# Computed values: mean nearest-neighbour distance and surface energy of films that contain iron

Below you will find 14 films that contain iron. Their mean nearest-neighbour distance and surface energy were calculated with MACE-MPA-0, and MACE was the program used.

| crystal | crystal structure | film | mean nearest-neighbour distance (Å) | surface energy (J/m²) |
|---|---|---|---|---|
| FeCoB2(100) | I-4m2 | 5.8 Å | 1.917 | 2.7 |
| FeNiB2(010) | Amm2 | 8.7 Å | 1.931 | 2.6 |
| FeAs2(100) | Pnnm | 13.1 Å | 2.312 | 1.8 |
| Fe5Ni(100) | Cmmm | 8.1 Å | 2.424 | 2.3 |
| FeCoNi2(110) | Pmmm | 8.0 Å | 2.444 | 2.2 |
| AlFe(110) | CsCl type | 10.2 Å | 2.458 | 1.8 |
| AlFe2W(110) | Heusler | 8.3 Å | 2.475 | 2.3 |
| FeCo2Pt(110) | Pmmm | 4.2 Å | 2.481 | 1.8 |
| FeNi(101) | P4/mmm | 12.1 Å | 2.482 | 2.3 |
| MnFeNiPt(11-20) | R3m | 6.7 Å | 2.486 | 2.1 |
| Al2Fe(100) | I4/mmm | 5.9 Å | 2.490 | 2.0 |
| InFeCo2(110) | Heusler | 4.2 Å | 2.494 | 1.4 |
| GdFe2Ge2(100) | I4/mmm | 8.0 Å | 2.523 | 1.4 |
| FeSb2(010) | Pnnm | 9.8 Å | 2.534 | 0.9 |

Next, compare mean nearest-neighbour distance and surface energy. In this table, a larger mean nearest-neighbour distance usually goes along with a lower surface energy. Not every pair follows it. Compare FeNi(101) and FeAs2(100): the mean nearest-neighbour distance of FeNi(101) is 2.482 Å, that of FeAs2(100) is 2.312 Å, but for the surface energy we find 2.3 J/m² for FeNi(101) and 1.8 J/m² for FeAs2(100), so the surface energy of FeNi(101) is higher.

Likewise, comparing MnFeNiPt(11-20) and AlFe(110) shows that the tendency does not always hold. The mean nearest-neighbour distance is larger for MnFeNiPt(11-20) (2.486 Å) than for AlFe(110) (2.458 Å), but the surface energy is higher for MnFeNiPt(11-20) (2.1 J/m²) than for AlFe(110) (1.8 J/m²). Looking down the column, FeSb2(010) has the largest mean nearest-neighbour distance in the table (2.534 Å), while FeCoB2(100) has the smallest (1.917 Å).